### Crystals that contain titanium: computed density and volume per atom

Here are the calculated density and volume per atom for 15 crystals that contain titanium, obtained with PET-OMat-S in UPET 0.3.1.

<table>
<tr><th>crystal</th><th>structure</th><th>density (g/cm³)</th><th>volume per atom (Å³)</th></tr>
<tr><td>TiO2</td><td>P6_422</td><td>2.184</td><td>20.24</td></tr>
<tr><td>TiBrCl</td><td>half-Heusler</td><td>3.962</td><td>22.80</td></tr>
<tr><td>TiSi2</td><td>I4/mmm</td><td>4.011</td><td>14.36</td></tr>
<tr><td>TiV2RuO6</td><td>R3</td><td>5.394</td><td>10.68</td></tr>
<tr><td>Ti2CrCN2</td><td>P-3m1</td><td>5.468</td><td>9.50</td></tr>
<tr><td>ZrTiPd2Si4</td><td>Pm</td><td>6.132</td><td>15.71</td></tr>
<tr><td>Ti2NbMoC4</td><td>R3m</td><td>6.540</td><td>10.56</td></tr>
<tr><td>ZrHf4TiSi2O16</td><td>P-4m2</td><td>6.734</td><td>11.97</td></tr>
<tr><td>Ti3Cu4</td><td>I4/mmm</td><td>6.759</td><td>13.96</td></tr>
<tr><td>HfTi4N5</td><td>I4/m</td><td>7.236</td><td>10.10</td></tr>
<tr><td>PbTiO3</td><td>R3m</td><td>7.774</td><td>12.95</td></tr>
<tr><td>TiNbCo4</td><td>Pmma</td><td>8.375</td><td>12.44</td></tr>
<tr><td>TiMo3</td><td>P4/mmm</td><td>8.866</td><td>15.72</td></tr>
<tr><td>Hf2Ti2NbN5</td><td>I4mm</td><td>9.424</td><td>10.85</td></tr>
<tr><td>TiTaAg2</td><td>P4/mmm</td><td>10.609</td><td>17.40</td></tr>
</table>

The volume per atom is largest for TiBrCl (22.80 Å³) and smallest for Ti2CrCN2 (9.50 Å³). I see no clear link between the volume per atom and the density here. Density follows from two numbers, the mean atomic mass and the volume per atom. Mass in u divided by volume in Å³, times 1.6605, gives g/cm³. With volumes per atom of 10.68 Å³ and 10.85 Å³, TiV2RuO6 and Hf2Ti2NbN5 are close in volume per atom, yet their densities of 5.394 g/cm³ and 9.424 g/cm³ are not. For the 3 crystals that contain nitrogen, the volume per atom averages 10.15 Å³. The remaining crystals average 14.90 Å³.